### A table of densities of states near the Fermi level for crystals that contain tellurium

For 8 crystals that contain tellurium, the densities of states near the Fermi level were calculated with PBE in SIESTA 5.4.2, and the results are collected below. All structures had been relaxed with rev-vdW-DF2 before the properties were calculated with a different method. The mean atomic mass needs no calculation of the crystal, since it follows from the formula alone.

| crystal | structure | DOS within 0.2 eV of the Fermi level (states/eV per atom) | mean atomic mass (u) |
|---|---|---|---|
| TiSnTe4 | P-3m1 | 0.488 | 112.8 |
| VCrTe2Se2 | P-6m2 | 0.848 | 86.0 |
| TiMoTe4 | P-3m1 | 0.488 | 109.0 |
| SnPbTeC | R3m | 0.321 | 116.4 |
| HfTiTe4 | P-3m1 | 0.382 | 122.8 |
| GaGe2SbTe5 | P3m1 | 0.280 | 108.3 |
| ZrTiTe4 | P-3m1 | 0.398 | 108.2 |
| NiPt3Te4 | R3m | 0.496 | 144.3 |

At 0.848 states/eV per atom, the density of states near the Fermi level of VCrTe2Se2 is the highest in the table. At the other end stands GaGe2SbTe5, whose density of states near the Fermi level of 0.280 states/eV per atom is the lowest. In this table, the density of states near the Fermi level and the mean atomic mass show no clear relation to each other. The comparison of TiMoTe4 with NiPt3Te4 shows that a similar density of states near the Fermi level (0.488 states/eV per atom and 0.496 states/eV per atom) does not imply a similar mean atomic mass (109.0 u and 144.3 u).